## Calculated mean nearest-neighbour distance, elastic constant C33, bulk modulus and elastic constant C13 for crystals of space group P4/mbm

For 6 crystals of space group P4/mbm, the mean nearest-neighbour distance, elastic constant C33, bulk modulus and elastic constant C13 were calculated with PBE in VASP. The results are listed in the table below.

```
crystal,mean nearest-neighbour distance (Å),C33 (GPa),bulk modulus (GPa),C13 (GPa)
Cs2IF,3.1947,31.5,10.1,4.1
LiSc2Ga2,2.7255,99.0,61.2,56.5
KSrI3,3.3672,36.4,13.7,6.2
KSrCl3,2.9682,58.6,20.7,9.5
NaNbO3,2.1023,417.7,132.4,62.3
KSrBr3,3.1293,47.5,17.2,7.8
```

The bulk modulus ranges from 10.1 GPa for Cs2IF to 132.4 GPa for NaNbO3. Every crystal occupies the same rank in elastic constant C33 as in bulk modulus. The bulk modulus decreases at each step of the series KSrCl3 20.7 GPa, KSrBr3 17.2 GPa, KSrI3 13.7 GPa, in which only one element changes, moving down a group of the periodic table.